For 9 crystals of space group I4/mmm, I calculated the shear modulus and longitudinal speed of sound with SevenNet-0, using SevenNet 0.13.0. The values are collected below. The mean atomic mass is not a result of the calculations. It follows directly from the formula.

```
crystal        shear modulus (GPa)  mean atomic mass (u)  longitudinal speed of sound (km/s)
Sr4TaNbAl2O12                100.1                    44                               7.183
Sr4Hf3O10                     80.7                    62                               6.036
K2MgH4                        18.8                    15                               5.848
Sr4P2O                        26.3                    61                               4.743
Co2NiPt                       53.1                    93                               4.632
Ta3Cu2                        24.2                   134                               4.088
Sr4As2O                       18.9                    74                               3.908
Sr4Sb2O                       15.8                    87                               3.618
Sr4Bi2O                       13.3                   112                               3.017
```

On the whole, the shear modulus follows the longitudinal speed of sound: where the longitudinal speed of sound is higher, the shear modulus is usually higher too. Compare K2MgH4 with Co2NiPt. The longitudinal speed of sound is 5.848 km/s for K2MgH4 and 4.632 km/s for Co2NiPt, so it is higher for K2MgH4, yet the shear modulus of K2MgH4, 18.8 GPa, is lower than the 53.1 GPa of Co2NiPt.